Computed bulk modulus and density of states near the Fermi level for crystals of two elements

For 15 crystals of two elements, the bulk modulus and density of states near the Fermi level were calculated with PBEsol using SIESTA 5.4.2. The results are tabulated below.

| crystal | structure | bulk modulus (GPa) | DOS within 0.2 eV of the Fermi level (states/eV per atom) |
|---|---|---|---|
| AuPd3 | Cu3Au type | 192.42 | 1.3 |
| La2Hg | I4/mmm | 47.70 | 1.2 |
| SrCa | Pmma | 21.80 | 1.1 |
| CuTe | zinc blende | 67.89 | 0.8 |
| CuO | rock salt | 203.74 | 0.7 |
| LaBi3 | Cu3Au type | 58.83 | 0.6 |
| BaSb2 | P6/mmm | 36.74 | 0.5 |
| PdTe | NiAs type | 114.61 | 0.5 |
| InPb | R-3m | 40.11 | 0.4 |
| HgS | rock salt | 92.05 | 0.4 |
| CdCu5 | P6/mmm | 137.19 | 0.3 |
| Mg3Pd | Cu3Au type | 67.14 | 0.3 |
| Li3Pb | Fm-3m | 27.40 | 0.3 |
| TiSi | Pnma | 154.46 | 0.3 |
| RuSi | CsCl type | 270.02 | 0.1 |

The highest density of states near the Fermi level in the table belonged to AuPd3 (1.3 states/eV per atom), the lowest to RuSi (0.1 states/eV per atom). No clear relation between the bulk modulus and the density of states near the Fermi level appeared in this table. CuTe and Mg3Pd had nearly the same bulk modulus (67.89 GPa and 67.14 GPa) but clearly different densities of states near the Fermi level (0.8 states/eV per atom and 0.3 states/eV per atom).